### Calculated Debye temperature and band gap of crystals that contain gallium

Calculations with LDA in VASP 6.6.1 give the Debye temperature and band gap of the 10 crystals that contain gallium listed in the table below. The mean atomic mass in the table is not a result of the calculations. It follows directly from the formula.

| crystal | elastic Debye temperature (K) | band gap (eV) | mean atomic mass (u) |
|---|---|---|---|
| Sc2Al3GaN6 (P3m1) | 924.8 | 0.9 | 27 |
| GaInN2 (Pmn2_1) | 480.9 | 0.6 | 53 |
| Ga4Sb2AsP (I-4) | 314.6 | 0.6 | 79 |
| Ga5SbAs2P2 (I-4m2) | 350.6 | 0.5 | 68 |
| GaInAg2Te4 (Fmm2) | 171.3 | 0.0 | 114 |
| Ga4PN3 (P-43m) | 548.8 | 0.0 | 44 |
| Ga2NiRu (P4/mmm) | 426.2 | 0.0 | 75 |
| GaPd (CsCl type) | 240.3 | 0.0 | 88 |
| Ga4Sb3As (P-43m) | 274.1 | 0.0 | 90 |
| AlGaIn2Sb3As (Pmm2) | 237.2 | 0.0 | 96 |

On the whole, the Debye temperature is lower where the mean atomic mass is higher. This is a tendency, not a strict law. Compare Ga2NiRu with Ga5SbAs2P2. The mean atomic mass is 75 u for Ga2NiRu and 68 u for Ga5SbAs2P2, so that of Ga2NiRu is higher. Even so, the Debye temperature of Ga2NiRu, 426.2 K, is higher than that of Ga5SbAs2P2, 350.6 K. The highest Debye temperature in the table belongs to Sc2Al3GaN6 (924.8 K), the lowest to GaInAg2Te4 (171.3 K). It is useful to split the table. The 3 crystals that contain nitrogen average 651.5 K in Debye temperature, while the others average 287.8 K.